This table holds calculated values, not measured ones: the density and volume per atom of 10 crystals of four elements, obtained with PET-OMAD-S in UPET. I did not calculate the mean atomic mass. It comes directly from the chemical formula.

| crystal | structure | density (g/cm³) | mean atomic mass (u) | volume per atom (Å³) |
|---|---|---|---|---|
| GaCuSeS | P-4 | 5.12 | 61.1 | 19.8 |
| KScZr2O6 | Pmm2 | 4.26 | 36.2 | 14.1 |
| Pd2PtSnTe4 | Pm | 9.16 | 129.6 | 23.5 |
| CsRbPb2I6 | P4/mmm | 4.77 | 139.4 | 48.6 |
| MgHfIn2O6 | P-3m1 | 6.96 | 52.8 | 12.6 |
| LiGe2BiO6 | P4/mmm | 7.18 | 45.7 | 10.6 |
| ScAl2GaN4 | Pm | 4.03 | 28.1 | 11.6 |
| PtGe4Te2Se3 | R3m | 7.40 | 97.8 | 21.9 |
| Ga4InSbP4 | R3m | 4.68 | 63.9 | 22.7 |
| LaCuTeO | P4/nmm | 7.33 | 86.5 | 19.6 |

The volume per atom ranges from 10.6 Å³ for LiGe2BiO6 to 48.6 Å³ for CsRbPb2I6. On the whole, the volume per atom is larger where the mean atomic mass is higher, though not in every case.

MgHfIn2O6 and KScZr2O6 go against this: with 52.8 u against 36.2 u, MgHfIn2O6 has the higher mean atomic mass, while its volume per atom (12.6 Å³) is smaller than that of KScZr2O6 (14.1 Å³). Averaged over the 4 crystals that contain oxygen, the volume per atom is 14.2 Å³, compared with 24.7 Å³ for the remaining crystals.